For 14 crystals that contain nitrogen we have calculated the density and shear modulus with SevenNet-l3i5, using SevenNet, and the results are collected in the following table.

```
crystal	density (g/cm³)	shear modulus (GPa)
MgGaN (P4/nmm)	4.5	32.44
AlGa2BAs2N2 (Pm)	4.9	25.62
YAlGa2N4 (P-42m)	4.9	51.85
AlGa5AsN5 (Cm)	5.5	60.53
TiNb2N3 (P-3m1)	7.2	87.31
Fe4N (Pm-3m)	7.8	54.90
Zr4HfN5 (R-3m)	8.4	122.82
Zr2HfMoN4 (Pmm2)	9.1	86.67
Zr3Hf2CN4 (R-3m)	9.5	129.58
HfVN2 (P4/mmm)	10.1	84.11
Ta2Nb3N5 (P-6m2)	10.7	188.69
LuN (rock salt)	11.7	126.80
Ta3VCN3 (P3m1)	12.7	144.44
W6P5N (P-62m)	13.1	96.54
```

As a broad tendency, the crystals with the higher density are also those with the higher shear modulus, but the tendency admits exceptions. HfVN2 is an exception: its density is higher than that of Zr4HfN5 (10.1 g/cm³ against 8.4 g/cm³), yet its shear modulus is lower, 84.11 GPa against 122.82 GPa. The density spans a range from 4.5 g/cm³ for MgGaN up to 13.1 g/cm³ for W6P5N.